Distance to the site's neighbours and change in volume per atom of copper-doped crystals: calculated values

The table below gives the distance to the site's neighbours and change in volume per atom of 9 copper-doped crystals, calculated with PBEsol in the unnamed plane-wave code.

\begin{tabular}{lrrrr}
\hline
crystal & crystal structure & defect & mean distance to neighbours (Å) & change in volume (\%) \\
\hline
CoPdO2 & R-3m & Cu-doped, cell of 28 atoms & 1.91 & -0.6 \\
GaP & zinc blende & Cu-doped, cell of 54 atoms & 2.26 & -0.6 \\
HfN & rock salt & Cu-doped, cell of 54 atoms & 2.33 & -0.1 \\
SiGe & zinc blende & Cu-doped, cell of 54 atoms & 2.34 & -0.2 \\
ZnSnAs2 & I-42d & Cu-doped, cell of 32 atoms & 2.35 & -1.0 \\
Co3IrSi4 & R3 & Cu-doped, cell of 32 atoms & 2.55 & -0.7 \\
NaCdSb & Pnma & Cu-doped, cell of 24 atoms & 2.69 & -3.0 \\
Ta & bcc & Cu-doped, cell of 32 atoms & 2.80 & -0.9 \\
Ag & fcc & Cu-doped, cell of 27 atoms & 2.82 & -1.1 \\
\hline
\end{tabular}

The distance to the site's neighbours ranges from 1.91 Å for Cu-doped CoPdO2 to 2.82 Å for Cu-doped Ag. The distance to the site's neighbours and the change in volume per atom tend to move in opposite directions: crystals with a larger distance to the site's neighbours mostly show a smaller change in volume per atom. An exception can be seen in Cu-doped HfN, whose distance to the site's neighbours (2.33 Å) is larger than that of Cu-doped CoPdO2 (1.91 Å), while its change in volume per atom (-0.1 %) is larger than that of Cu-doped CoPdO2 (-0.6 %).